For 8 crystals that contain oxygen, the table gives the effective hole mass, volume per atom and minimum direct gap as calculated in VASP at the mBEEF level. The column for mean atomic mass comes from the formula, not from the calculations.

```
crystal    structure  hole mass (mₑ)  volume per atom (Å³)  mean atomic mass (u)  minimum direct gap (eV)
LaLu2YO6      P4/mmm             0.8                 14.83                 67.38                    1.645
Al2CO          P-4m2             0.7                 11.02                 20.49                    1.960
BeO         P4_2/mnm             1.2                  7.12                 12.51                    8.470
RuWO4         I4_1md             0.9                 10.92                 58.15                    0.770
TiO2        I4_1/amd             1.5                 11.39                 26.62                    2.926
SiO2        P4_12_12             1.8                 14.78                 20.03                    6.283
La2MgHfO6         R3             1.2                 13.02                 57.66                    4.969
LaYSc2O6      P4/mmm             0.7                 13.13                 41.37                    3.132
```

- Crystals with a larger minimum direct gap mostly have a lower mean atomic mass.
- The tendency does not hold for La2MgHfO6 and Al2CO. Although La2MgHfO6 has a larger minimum direct gap (4.969 eV against 1.960 eV), its mean atomic mass of 57.66 u is higher than the 20.49 u of Al2CO.
- BeO has the largest minimum direct gap in the table, 8.470 eV, and RuWO4 has the smallest minimum direct gap, 0.770 eV.